Below are 10 point defects in crystals that contain magnesium with their outward shift of the neighbours and maximum shift of a host atom. Each value was calculated in LAMMPS 22 Jul 2025 with MEAM.

```
crystal	crystal structure	defect	mean outward shift of neighbours (Å)	max. shift of a host atom (Å)
Mg7Al	P-6m2	Mg vacancy (site 3 of 3), cell of 47 atoms	-0.014	0.044
LiMg7	P-6m2	Mg vacancy (site 2 of 3), +0.5% biaxial strain in the (0001) plane, cell of 47 atoms	0.001	0.045
Li11Mg	P-6m2	Li vacancy (site 3 of 6), cell of 47 atoms	-0.013	0.049
MgAl2	cubic Laves	Al-on-Mg antisite, cell of 48 atoms	-0.012	0.051
YMg2	P6_3/mmc	Mg-on-Y antisite, cell of 36 atoms	-0.027	0.067
CaMg2	P6_3/mmc	Mg vacancy (12-fold site), cell of 35 atoms	-0.025	0.108
Li3Mg2	C2/m	Li vacancy (next to 10 Li and 4 Mg), cell of 34 atoms	-0.029	0.241
Li7Mg	P-6m2	Li vacancy (site 3 of 3), cell of 47 atoms	-0.059	0.241
Y2Mg	R32	Mg vacancy, cell of 23 atoms	-0.046	0.242
Li2Mg	Cmcm	Mg vacancy, cell of 35 atoms	-0.101	0.770
```

In most cases, the outward shift of the neighbours is smaller where the maximum shift of a host atom is larger. This is a tendency, not a rule. The trend does not hold for the Al-on-Mg antisite in MgAl2 and the Mg vacancy in Mg7Al. Maximum shift of a host atom: 0.051 Å for the Al-on-Mg antisite in MgAl2, 0.044 Å for the Mg vacancy in Mg7Al. Outward shift of the neighbours: −0.012 Å for the Al-on-Mg antisite in MgAl2, −0.014 Å for the Mg vacancy in Mg7Al. So the Al-on-Mg antisite in MgAl2 has the larger maximum shift of a host atom, but its outward shift of the neighbours is larger. Among these crystals, the outward shift of the neighbours of the Mg vacancy in LiMg7 is largest, at 0.001 Å. The outward shift of the neighbours of the Mg vacancy in Li2Mg is smallest, at −0.101 Å.